### Effective hole mass and refractive index of crystals of three elements

For 10 crystals of three elements, the effective hole mass and refractive index below were calculated with r2SCAN in the unnamed plane-wave code. Mean atomic masses are taken from the formula and were not calculated.

```
crystal                hole mass (mₑ)  long-wavelength refractive index  mean atomic mass (u)
HfPtSn (half-Heusler)             0.4                             3.840                164.09
HfPtSi (half-Heusler)             0.4                             3.746                133.89
Lu2SO2 (Ima2)                     1.7                             2.206                 82.80
LuTaO4 (Cmc2_1)                   1.9                             2.101                 69.99
Ba4CaO5 (I4/m)                    1.0                             1.968                 66.94
Ga2AsP (Pmn2_1)                   0.2                             3.218                 61.34
Ga4AsP3 (Amm2)                    0.2                             3.133                 55.84
MgCdS2 (P3m1)                     0.6                             2.121                 50.21
SrZrO3 (I4/mcm)                   2.3                             2.061                 45.37
Cd4H5F3 (P-43m)                   0.5                             2.305                 42.64
```

- The refractive index is highest for HfPtSn (3.840) and lowest for Ba4CaO5 (1.968).
- As a rule, a higher refractive index goes with a smaller effective hole mass in this table.
- HfPtSn runs against this: its refractive index is higher than that of Ga2AsP (3.840 against 3.218), but its effective hole mass is larger (0.4 mₑ against 0.2 mₑ).
- The 4 crystals that contain oxygen have a mean refractive index of 2.084, the others one of 3.061.
- The effective hole mass of LuTaO4 is 1.9 mₑ, that of MgCdS2 0.6 mₑ, although their refractive index is nearly the same (2.101 against 2.121).